**Table of density and volume per atom for crystals of three elements**

The following table covers 10 crystals of three elements. Their density and volume per atom are not measured values but results of PET-OMat-S calculations that I carried out with UPET.

```
crystal   structure  density (g/cm³)  volume per atom (Å³)
CoNiPt         Imm2            13.77                12.566
Hf4CN         I-4m2            12.61                16.244
Y2Fe17C3       R-3m             7.21                12.173
Ti2NiCu      P4/mmm             6.45                14.034
NbAlO4        P-4m2             4.96                10.253
Sc7InN8        C2/m             4.80                11.711
ZrSiO4        I-4m2             4.34                11.691
Mn2TeS         P3m1             4.20                26.642
K2SnI6        Fm-3m             3.89                45.457
AlB3P4         Amm2             2.71                14.014
```

Of the crystals in the table, K2SnI6 has the largest volume per atom (45.457 Å³) and NbAlO4 the smallest (10.253 Å³). In this table, the density and the volume per atom show no clear relation to each other. The density of a crystal equals its mean atomic mass divided by its volume per atom. With the mass in u and the volume in Å³, multiplying by 1.6605 gives the density in g/cm³.